Band gap, work function and surface energy for a set of films with (100) faces that contain phosphorus

This table covers 7 films with (100) faces that contain phosphorus. For each, it gives the band gap, work function and surface energy, calculated with PBEsol in VASP.

\begin{tabular}{lrrrrr}
\hline
crystal & crystal structure & film & band gap (eV) & work function (eV) & surface energy (J/m²) \\
\hline
AlBP2(100) & C2/m & 17.6 Å & 0.00 & 5.315 & 0.76 \\
KNi2Sb2P2(100) & Immm & 12.6 Å & 0.00 & 3.924 & 0.86 \\
TaAsP(100) & C2/m & 15.9 Å & 0.00 & 4.814 & 1.82 \\
AlB2PN2(100) & Imm2 & 6.4 Å & 0.00 & 4.324 & 2.13 \\
Nb2AsP(100) & Pmm2 & 5.1 Å & 0.00 & 4.551 & 2.64 \\
RuP2(100) & Pnnm & 12.8 Å & 0.00 & 4.984 & 2.76 \\
CaPd2P2(100) & I4/mmm & 8.2 Å & 0.00 & 4.126 & 1.09 \\
\hline
\end{tabular}

In this table, work function and surface energy show no clear relation. The highest surface energy in the table belongs to RuP2(100) (2.76 J/m²). The lowest surface energy belongs to AlBP2(100) (0.76 J/m²).